### Calculated electronic permittivity, static permittivity, lattice parameter c and lattice thermal conductivity at 300 K of crystals of space group Pmc2_1

Below are electronic permittivity, static permittivity, lattice parameter c and lattice thermal conductivity at 300 K of 6 crystals of space group Pmc2_1, calculated with PBEsol using the unnamed plane-wave code.

| crystal | electronic relative permittivity | static relative permittivity | c (Å) | lattice thermal conductivity at 300 K (W/(m K)) |
|---|---|---|---|---|
| MgZnO2 | 3.764 | 7.6 | 5.16 | 29.3 |
| GaAlN2 | 5.163 | 9.5 | 5.10 | 126.8 |
| ZnBeS2 | 5.755 | 8.2 | 5.92 | 24.1 |
| MgZnSe2 | 5.873 | 8.6 | 6.68 | 9.8 |
| MgCdTe2 | 6.837 | 9.4 | 7.47 | 3.9 |
| ZnBeTe2 | 8.151 | 9.9 | 6.78 | 17.8 |

As a rule, the entries with a larger lattice parameter c are those with a lower lattice thermal conductivity at 300 K. Compare ZnBeTe2 with MgZnSe2. ZnBeTe2 has the larger lattice parameter c, 6.78 Å against 6.68 Å, and still its lattice thermal conductivity at 300 K of 17.8 W/(m K) is higher than the 9.8 W/(m K) of MgZnSe2.

Averaged over the 3 crystals that contain magnesium, the lattice thermal conductivity at 300 K is 14.3 W/(m K). The remaining crystals average 56.2 W/(m K). MgZnO2 and GaAlN2 have nearly the same lattice parameter c, 5.16 Å and 5.10 Å, but clearly different lattice thermal conductivities at 300 K, 29.3 W/(m K) and 126.8 W/(m K). The highest lattice thermal conductivity at 300 K in the table belongs to GaAlN2, at 126.8 W/(m K), and the lowest to MgCdTe2, at 3.9 W/(m K).